Work function and surface energy of films that contain carbon

This table covers 11 films that contain carbon. It shows work function and surface energy. Each value is an LDA result from VASP.

\begin{tabular}{lrrrr}
\hline
crystal & crystal structure & film & work function (eV) & surface energy (J/m²) \\
\hline
ZrHfC(100) & Pmn2\_1 & 6.6 Å & 3.41 & 2.8 \\
Hf3TiC4(11-20) & R-3m & 8.0 Å & 4.07 & 4.0 \\
TiTa3C3(11-20) & R3m & 6.1 Å & 4.09 & 3.9 \\
TaNbC2(11-20) & R-3m & 7.8 Å & 4.23 & 3.8 \\
HfMoCN(11-20) & P3m1 & 7.4 Å & 4.27 & 3.1 \\
Nb2GaC(10-10) & P6\_3/mmc & 13.4 Å & 4.32 & 3.1 \\
TaC(110) & zinc blende & 11.8 Å & 4.41 & 2.6 \\
SiSn2C(11-20) & R3m & 7.7 Å & 4.55 & 0.8 \\
Ge3C(11-20) & P3m1 & 7.1 Å & 4.58 & 0.6 \\
SiGe2C(11-20) & R3m & 7.1 Å & 4.74 & 1.1 \\
Si2GeC(100) & Pmn2\_1 & 5.0 Å & 5.05 & 1.5 \\
\hline
\end{tabular}

At the top of the range is Hf3TiC4(11-20), with the highest surface energy: 4.0 J/m². At the bottom is Ge3C(11-20), with 0.6 J/m². As a rule, a larger work function goes with a lower surface energy. Some crystals may not follow it. Not every crystal fits. TaNbC2(11-20) has a larger work function than ZrHfC(100) (4.23 eV against 3.41 eV), but a higher surface energy (3.8 J/m² against 2.8 J/m²). The 3 crystals that contain germanium have a mean surface energy of 1.1 J/m². The others average 3.0 J/m².